**Mean nearest-neighbour distance, maximum atomic spin moment and ionisation energy of films that contain nickel**

Below are the mean nearest-neighbour distance, maximum atomic spin moment and ionisation energy of 7 films that contain nickel. None of these numbers are measured. They come from PBEsol calculations done in Quantum ESPRESSO.

```
crystal          crystal structure    film  mean nearest-neighbour distance (Å)  max. spin moment of an atom (μB)  ionisation energy (eV)
VNiSi(110)            half-Heusler   7.7 Å                                2.294                             0.001                   4.899
NaNiO2(100)                   C2/m   5.0 Å                                1.925                             0.618                   6.430
KMgNiIO6(11-20)               P312   5.2 Å                                1.953                             0.943                   5.910
MgNiO2(11-20)                 R-3m   4.5 Å                                1.981                             1.066                   4.014
TiNiO3(0001)                   R-3   9.0 Å                                1.840                             1.422                   6.913
NiWO4(001)                    P2/c   7.4 Å                                1.841                             1.479                   6.256
BaNiF4(010)                 Cmc2_1  14.4 Å                                2.082                             1.635                   5.575
```

The highest ionisation energy in the table belongs to TiNiO3(0001) (6.913 eV), and the lowest to MgNiO2(11-20) (4.014 eV). The mean nearest-neighbour distance and the ionisation energy broadly run in opposite directions here. A larger mean nearest-neighbour distance usually means a lower ionisation energy, though not in every case. An example that does not fit is VNiSi(110) against MgNiO2(11-20): 2.294 Å against 1.981 Å in mean nearest-neighbour distance, but 4.899 eV against 4.014 eV in ionisation energy, so the ionisation energy of VNiSi(110) is higher.